The table holds calculated maximum zone-centre phonon frequency without LO shift, lattice parameter b, density and Young's modulus. It covers 10 crystals of space group Pm that contain germanium. The method is PET-OMat-S, and the program is UPET.

| crystal | max. phonon at Γ, no LO shift (cm⁻¹) | b (Å) | density (g/cm³) | Young's modulus (GPa) |
|---|---|---|---|---|
| Ni3MoSi2Ge2 | 374.80 | 3.2751 | 7.141 | 122.79 |
| Si3Ge2PbC2 | 850.93 | 3.1034 | 5.619 | 91.87 |
| W4Si7Ge | 418.87 | 4.5858 | 10.014 | 369.43 |
| VPtSiGe | 402.91 | 3.3024 | 9.389 | 167.19 |
| CoNiPt2Ge4 | 269.59 | 3.6690 | 10.908 | 150.14 |
| NiIr3Si2Ge2 | 419.80 | 3.5152 | 11.723 | 178.68 |
| NiPt2RuGe4 | 260.68 | 3.5878 | 11.086 | 139.92 |
| Ti2Mo2Si3Ge | 413.51 | 3.0067 | 6.032 | 181.83 |
| Co3PtGe4 | 292.59 | 3.4676 | 9.687 | 168.30 |
| PtIrSiGe | 387.80 | 3.6219 | 12.971 | 192.07 |

A larger lattice parameter b tends to go with a higher density. W4Si7Ge and NiIr3Si2Ge2 are one exception to this. The lattice parameter b of W4Si7Ge is larger (4.5858 Å against 3.5152 Å). Its density is lower (10.014 g/cm³ against 11.723 g/cm³). The mean density is 10.808 g/cm³ for the 5 crystals that contain platinum. For the remaining crystals it is 8.106 g/cm³. The density ranges from 5.619 g/cm³ for Si3Ge2PbC2 to 12.971 g/cm³ for PtIrSiGe. These calculations do not show whether each crystal can be made. Some of them exist only on paper.